Shear modulus, effective electron mass and effective hole mass across a set of crystals that contain nitrogen

The table gives calculated values of the shear modulus, effective electron mass and effective hole mass for 10 crystals that contain nitrogen. The calculations were done in the unnamed plane-wave code with LDA. The column with the mean atomic mass follows from the formula alone and is not a calculated result.

| crystal | structure | mean atomic mass (u) | shear modulus (GPa) | electron mass (mₑ) | hole mass (mₑ) |
|---|---|---|---|---|---|
| AlGa2N3 | P3m1 | 34.74 | 116.6 | 0.24 | 0.6 |
| Sc3GaInN5 | R3m | 38.94 | 118.1 | 0.52 | 0.6 |
| Y2ScGaN4 | R-3m | 43.56 | 92.4 | 0.30 | 0.6 |
| Y2ScInN4 | R-3m | 49.20 | 114.5 | 0.39 | 0.6 |
| ScInN2 | P3m1 | 46.95 | 27.4 | 0.20 | 0.5 |
| Sc2AlInN4 | Pmmm | 35.97 | 153.6 | 0.26 | 0.4 |
| Sc3In2N5 | R-3m | 43.45 | 125.7 | 0.60 | 0.4 |
| B4P3N | Cm | 18.77 | 168.9 | 0.58 | 0.4 |
| Sc6GaInN8 | Immm | 35.40 | 144.2 | 0.23 | 0.3 |
| B4PN3 | Cm | 14.53 | 266.7 | 0.43 | 0.3 |

Of the crystals in the table, B4PN3 has the highest shear modulus, at 266.7 GPa, and ScInN2 has the lowest shear modulus, at 27.4 GPa. The mean atomic mass and the shear modulus tend to move in opposite directions, so a higher mean atomic mass usually comes with a lower shear modulus. Sc2AlInN4 departs from this tendency: its mean atomic mass is higher than that of AlGa2N3 (35.97 u against 34.74 u), yet its shear modulus is higher (153.6 GPa against 116.6 GPa). If the table is split, the 7 crystals that contain scandium give a mean shear modulus of 110.8 GPa, and the remaining crystals give 184.1 GPa.